For 10 crystals of three elements, the effective electron masses given below were computed with VASP 6.6.1 at the PBE+D3 level. The crystal structures were relaxed beforehand with PBEsol. The mean atomic mass requires no calculation and is obtained from the chemical formula.

| crystal | structure | electron mass (mₑ) | mean atomic mass (u) |
|---|---|---|---|
| Cs2SnCl6 | Fm-3m | 0.56 | 66.4 |
| Si2GeO6 | C2 | 0.53 | 25.0 |
| Si3PbC4 | P-43m | 0.53 | 42.4 |
| BaCaF4 | R-3m | 0.51 | 42.2 |
| Cs2PbCl6 | Fm-3m | 0.48 | 76.2 |
| Sr3NCl3 | Pm-3m | 0.43 | 54.7 |
| SiSnC2 | P3m1 | 0.40 | 42.7 |
| SiGe5N8 | Pm | 0.28 | 35.9 |
| CsPbI3 | I4/mcm | 0.18 | 144.2 |
| AlInS3 | R3c | 0.15 | 47.6 |

The largest effective electron mass in the table, 0.56 mₑ, belongs to Cs2SnCl6, and the smallest, 0.15 mₑ, to AlInS3. The present results reveal no clear association between mean atomic mass and effective electron mass.